Crystals of space group I4mm that contain oxygen, band gaps

This table lists the band gaps of 8 crystals of space group I4mm that contain oxygen, which I calculated with SCAN in VASP. I took the crystal structures as relaxed with PBEsol and did not relax them again. Unlike the other columns, the mean atomic mass needs no calculation beyond the formula.

```
crystal	mean atomic mass (u)	band gap (eV)
BaSrRhO4	56	0.000
HfSnPb2O6	81	2.733
W3MoO12	52	0.597
TaSbO5	55	2.269
TiSnPb2O6	68	2.847
ReWMo2O12	47	0.000
BaCuSnO4	55	0.000
ZrSnPb2O6	72	2.693
```

Along TiSnPb2O6 2.847 eV, ZrSnPb2O6 2.693 eV, HfSnPb2O6 2.733 eV, where one element moves down its group, the band gap does not change in one direction. Most crystals with a larger band gap also come out with a higher mean atomic mass. Against this tendency, the mean atomic mass of W3MoO12 (52 u) is lower than that of BaSrRhO4 (56 u), although W3MoO12 has a larger band gap (0.597 eV against 0.000 eV).